### Crystals of space group R3 that contain oxygen: calculated net spin moments per atom

For 6 crystals of space group R3 that contain oxygen, the net spin moments per atom were calculated with revPBE, using FLEUR. The results are given in the table below. The structures entering these calculations were taken from an earlier relaxation with PBEsol. The mean atomic mass is not a result of the calculations, but follows directly from the formula.

```
crystal,mean atomic mass (u),net moment per atom (μB)
ScFeBi2O6,61.5,0.500
CdCuSn2O6,50.9,0.000
InFe3O6,37.8,0.500
Li2TaOsO6,48.1,0.255
Fe3SbO6,38.5,0.388
TiAl3O6,22.5,0.100
```

The mean net spin moment per atom is 0.463 μB for the 3 crystals that contain iron and 0.118 μB for the others. In this set of crystals, the mean atomic mass does not follow the net spin moment per atom in any recognizable way.